## Crystals of space group P3m1 compared by effective electron mass and formation energy

We calculated the effective electron mass and formation energy for 11 crystals of space group P3m1 with PBE in CP2K, and the results are listed below. You do not need a calculation for the mean atomic mass: it comes straight from the formula.

<table>
<tr><th>crystal</th><th>mean atomic mass (u)</th><th>electron mass (mₑ)</th><th>formation energy (eV/atom)</th></tr>
<tr><td>LuScO3</td><td>53.58</td><td>1.022</td><td>-3.441</td></tr>
<tr><td>BaZr2TiPb2O9</td><td>61.74</td><td>0.978</td><td>-2.672</td></tr>
<tr><td>Cs2KScV2O8</td><td>41.41</td><td>1.261</td><td>-2.546</td></tr>
<tr><td>WMoTeO9</td><td>45.95</td><td>0.574</td><td>-1.495</td></tr>
<tr><td>Na2InBr2Cl</td><td>59.34</td><td>0.823</td><td>-1.419</td></tr>
<tr><td>AlGa2P3</td><td>43.23</td><td>0.390</td><td>-0.527</td></tr>
<tr><td>Pb2SeS</td><td>131.36</td><td>0.283</td><td>-0.471</td></tr>
<tr><td>Al2InAs3</td><td>65.59</td><td>0.053</td><td>-0.396</td></tr>
<tr><td>CsAu3PCl</td><td>131.71</td><td>0.158</td><td>-0.390</td></tr>
<tr><td>CsAu3AsCl</td><td>139.03</td><td>0.190</td><td>-0.361</td></tr>
<tr><td>AlBP2</td><td>24.93</td><td>0.284</td><td>-0.243</td></tr>
</table>

As a general tendency, the formation energy is lower where the effective electron mass is larger. AlBP2 and Al2InAs3 go against this. With 0.284 mₑ, AlBP2 has the larger effective electron mass (for Al2InAs3 it is 0.053 mₑ), but the formation energy of AlBP2, -0.243 eV/atom, is higher than that of Al2InAs3, -0.396 eV/atom. The highest formation energy belongs to AlBP2 (-0.243 eV/atom), and the lowest to LuScO3 (-3.441 eV/atom). On average, the formation energy is -2.538 eV/atom for the 4 crystals that contain oxygen and -0.544 eV/atom for the remaining ones.